Calculated density and formation energy of crystals that contain niobium

The following table gives calculated values of density and formation energy for 9 crystals that contain niobium. The calculations were carried out in GPAW at the PBEsol level. No calculation was needed for the mean atomic mass, which is obtained directly from the chemical formula.

```
crystal      structure  mean atomic mass (u)  density (g/cm³)  formation energy (eV/atom)
Ta3Nb3Pb2          R32                   154             13.7                       0.127
Ta3Nb3W2          Pmmm                   149             14.5                      -0.022
NbAg            P4/nmm                   100              9.7                       0.111
Ta4NbMoC6           Cm                    82             12.6                      -0.549
Nb4As3P             C2                    78              7.8                      -0.837
TaNbW2Si8         Cmm2                    72              8.6                      -0.486
NbWO5             I4mm                    51              4.7                      -2.261
Nb2Si4Ge3C3       P3m1                    46              4.7                       0.204
TiNbAl10          P312                    34              3.5                      -0.195
```

Of all the crystals listed, Ta3Nb3W2 shows the highest density (14.5 g/cm³) and TiNbAl10 the lowest (3.5 g/cm³). Crystals with a higher density tend to have a higher mean atomic mass as well, although the trend is not strict. Not all crystals follow the trend, as Ta3Nb3W2 and Ta3Nb3Pb2 show. The density is higher for Ta3Nb3W2 (14.5 g/cm³ versus 13.7 g/cm³), but the mean atomic mass of Ta3Nb3W2, 149 u, is lower than that of Ta3Nb3Pb2, 154 u. The comparison of Ta3Nb3Pb2 and Ta3Nb3W2 shows that heavier atoms do not by themselves mean a higher density. The atoms of Ta3Nb3Pb2 take up more room, 18.66 Å³ against 17.00 Å³ per atom, and since density is mean atomic mass over volume per atom, this makes Ta3Nb3Pb2 the less dense crystal. Averaged over the 4 crystals that contain tantalum, the density comes to 12.3 g/cm³, compared with 6.1 g/cm³ for the others.